Band gap and formation energy in a set of crystals that contain barium

Below are band gap and formation energy for 17 crystals that contain barium. They come from calculations with r2SCAN, carried out in VASP. The mean atomic mass needs no calculation, since it follows from the formula of each crystal.

| crystal | structure | mean atomic mass (u) | band gap (eV) | formation energy (eV/atom) |
|---|---|---|---|---|
| BaCa3Nb2Al2O12 | I4mm | 34.47 | 1.3 | -3.2368 |
| Ba2SrCaZr4O12 | I4/mmm | 47.96 | 3.8 | -3.5891 |
| BaSrNb6O12 | R3m | 48.72 | 0.0 | -2.4560 |
| BaLiLaTeO6 | F-43m | 50.68 | 4.0 | -2.5636 |
| Ba2TiNbO6 | Fm-3m | 51.14 | 0.0 | -3.3334 |
| Ba6Ni5O15 | R32 | 52.21 | 0.7 | -2.0540 |
| Ba3SrNi4O8 | Imm2 | 53.90 | 0.8 | -2.0912 |
| Ba3Nb2SnO9 | P4/mmm | 57.37 | 0.0 | -2.9382 |
| Ba3SrZr2O8 | Amm2 | 57.86 | 3.7 | -3.4263 |
| Ba3Ru2O7 | I4/mmm | 60.51 | 0.0 | -2.2383 |
| Ba3CaPd2O6 | C2 | 63.41 | 0.7 | -2.2426 |
| Ba3CaTa2O9 | P6_3/mmc | 63.86 | 4.2 | -3.3437 |
| BaMgAgGe2 | I-4m2 | 82.95 | 0.0 | -0.4815 |
| BaCd2P2 | P-3m1 | 84.82 | 1.1 | -0.7441 |
| Ba10Al10InPb | Pmm2 | 89.32 | 0.0 | -0.3945 |
| BaGe2Pb | C2/m | 122.45 | 0.0 | -0.2981 |
| BaTl2 | P6/mmm | 182.03 | 0.0 | -0.4269 |

BaGe2Pb has the highest formation energy here, at -0.2981 eV/atom, and Ba2SrCaZr4O12 the lowest, at -3.5891 eV/atom. There is a tendency for mean atomic mass and formation energy to go up together, with some exceptions. For Ba3SrZr2O8 and BaSrNb6O12 the order is different: Ba3SrZr2O8 has the higher mean atomic mass (57.86 u versus 48.72 u), while its formation energy (-3.4263 eV/atom) is lower than that of BaSrNb6O12 (-2.4560 eV/atom). Taking the 12 crystals that contain oxygen separately, their mean formation energy comes to -2.7928 eV/atom, while the others average -0.4690 eV/atom.